### A table of formation energy, Young's modulus, density and bulk modulus for crystals of space group P2_1

MACE calculations at the MACE-MPA-0 level supplied the formation energy, Young's modulus, density and bulk modulus of the 14 crystals of space group P2_1 collected here.

| crystal | formation energy (eV/atom) | Young's modulus (GPa) | density (g/cm³) | bulk modulus (GPa) |
|---|---|---|---|---|
| CsAsH2O4 | −1.538 | 17 | 3.3 | 15.8 |
| ZrHfTeSO2 | −2.296 | 79 | 7.6 | 111.4 |
| GaFe2P | −0.276 | 190 | 7.6 | 143.8 |
| Al2NiPt | −0.840 | 191 | 9.4 | 172.9 |
| CoNiSiGe | −0.358 | 191 | 7.7 | 184.2 |
| Ru2SiSn | −0.301 | 205 | 9.4 | 157.8 |
| SiAsPO7 | −2.009 | 206 | 3.9 | 134.9 |
| ScNbO4 | −3.138 | 209 | 4.9 | 191.5 |
| Al2CoNi | −0.545 | 210 | 5.9 | 156.0 |
| Al2CoPt | −0.753 | 217 | 9.5 | 171.5 |
| VCoSi2 | −0.471 | 233 | 5.7 | 189.7 |
| LuTaO4 | −3.419 | 236 | 9.8 | 190.9 |
| CoRuSiGe | −0.430 | 261 | 8.4 | 187.8 |
| CoIrSi2 | −0.600 | 288 | 10.5 | 267.7 |

No other crystal in the table reaches the bulk modulus of CoIrSi2, 267.7 GPa, and none falls below that of CsAsH2O4, 15.8 GPa. Crystals with a higher Young's modulus tend to have a higher bulk modulus as well. The rule does not hold for every pair. Al2CoNi has a higher Young's modulus than CoNiSiGe (210 GPa against 191 GPa), yet a lower bulk modulus (156.0 GPa against 184.2 GPa).

A calculation can describe a crystal without showing that it can be made. Some of the crystals here exist only on paper.